Values of outward shift of the neighbours and density of states near the Fermi level across point defects in crystals that contain carbon

Below are calculated outward shift of the neighbours and density of states near the Fermi level for 16 point defects in crystals that contain carbon. The method throughout is PBEsol, and the code is the unnamed code.

| crystal | crystal structure | defect | mean outward shift of neighbours (Å) | DOS within 0.4 eV of the Fermi level (states/eV per atom) |
|---|---|---|---|---|
| Ti8C5 | R-3m | C vacancy (site 1 of 3), cell of 25 atoms | 0.06 | 0.614 |
| Ti4HgPbC2 | P-6m2 | C vacancy, cell of 31 atoms | 0.07 | 0.565 |
| V3Al2WC2 | P3m1 | W vacancy, cell of 31 atoms | −0.09 | 0.514 |
| Ta2WMoC4 | Amm2 | W-on-Ta antisite (site 1 of 2), cell of 24 atoms | −0.03 | 0.480 |
| Ti3Nb2CN4 | Cm | N vacancy (site 4 of 4), cell of 29 atoms | 0.09 | 0.402 |
| Nb2GaC | P6_3/mmc | Ga-on-Nb antisite, cell of 32 atoms | −0.02 | 0.393 |
| TaWC | P3m1 | W vacancy, cell of 26 atoms | 0.05 | 0.356 |
| HfTi2CN2 | Imm2 | C vacancy, cell of 29 atoms | 0.10 | 0.351 |
| Ti3SiC2 | P6_3/mmc | C vacancy, cell of 47 atoms | 0.06 | 0.344 |
| Ta3NbC4 | Cmmm | Ta vacancy (site 1 of 2), cell of 31 atoms | 0.03 | 0.306 |
| Zr3HfCN3 | Amm2 | N-on-C antisite, cell of 32 atoms | 0.01 | 0.283 |
| HfTa4C5 | C2/m | Hf-on-Ta antisite (site 1 of 2), cell of 30 atoms | 0.03 | 0.279 |
| SnC | R3m | Sn vacancy (site 4 of 4), cell of 31 atoms | 0.08 | 0.220 |
| Si4Ge3C | P-43m | C vacancy, cell of 63 atoms | −0.24 | 0.204 |
| Si2GeC | Cm | Ge-on-Si antisite (site 4 of 6), cell of 36 atoms | 0.05 | 0.196 |
| Si7Ge4C | Cm | Si vacancy (site 3 of 7), cell of 35 atoms | 0.14 | 0.165 |

No crystal in the table has a density of states near the Fermi level above that of the C vacancy in Ti8C5 (0.614 states/eV per atom) or below that of the Si vacancy in Si7Ge4C (0.165 states/eV per atom). Do not look for a trend between the outward shift of the neighbours and the density of states near the Fermi level here, because the table does not show one. Split the table in two: the 3 crystals that contain germanium average 0.188 states/eV per atom in density of states near the Fermi level, and the rest average 0.393 states/eV per atom.